### Calculated formation energy, mean nearest-neighbour distance and density of crystals of space group Cm that contain selenium

Listed below are 14 crystals of space group Cm that contain selenium together with their formation energy, mean nearest-neighbour distance and density, as calculated with PET-OMat-S in UPET. Unlike the other columns, the mean atomic mass is not calculated but read off from the formula.

| crystal | formation energy (eV/atom) | mean nearest-neighbour distance (Å) | density (g/cm³) | mean atomic mass (u) |
|---|---|---|---|---|
| LiVSeS | -0.9831 | 2.4757 | 4.31 | 42.2 |
| Ti2Pt2SeS7 | -0.7764 | 2.3671 | 5.46 | 65.8 |
| Cd5Se2S3 | -0.6341 | 2.5938 | 4.91 | 81.6 |
| Zn3CdTe2SeS | -0.5557 | 2.5155 | 5.17 | 84.3 |
| ZnCd3HgSe5 | -0.5448 | 2.6006 | 5.77 | 99.8 |
| ZnBe2CdTe2Se2 | -0.5156 | 2.4024 | 5.17 | 76.1 |
| Cd4Te3Se | -0.4937 | 2.7825 | 5.45 | 113.9 |
| Pb2TeSe | -0.4835 | 3.1196 | 7.89 | 155.2 |
| Cd3Cu3SeS5 | -0.3311 | 2.3624 | 4.80 | 63.9 |
| Zn2Hg3Te4Se | -0.2909 | 2.6885 | 6.76 | 132.2 |
| BiSbTe2Se | -0.2237 | 2.9794 | 6.39 | 133.0 |
| Sn2Sb2Te4Se | -0.1987 | 2.9120 | 5.82 | 118.9 |
| Hg2SeS | -0.1533 | 2.6326 | 7.36 | 128.1 |
| Cu2AuAsSe3S | -0.0711 | 2.3695 | 6.12 | 83.5 |

As a rule, crystals with a higher mean atomic mass also tend to have a higher density, though the tendency is not strict. A counterexample is provided by Cd4Te3Se and Cu2AuAsSe3S. With a mean atomic mass of 113.9 u, Cd4Te3Se lies above Cu2AuAsSe3S at 83.5 u, but its density, at 5.45 g/cm³, is lower than the 6.12 g/cm³ found for Cu2AuAsSe3S. Why is Cd4Te3Se less dense than Cu2AuAsSe3S when its atoms are heavier? They take up more room, 34.696 Å³ per atom against 22.671 Å³, and since density is mass over volume, that settles it. Averaged over the 6 crystals that contain cadmium, the density is 5.21 g/cm³, compared with 6.26 g/cm³ for the remaining ones.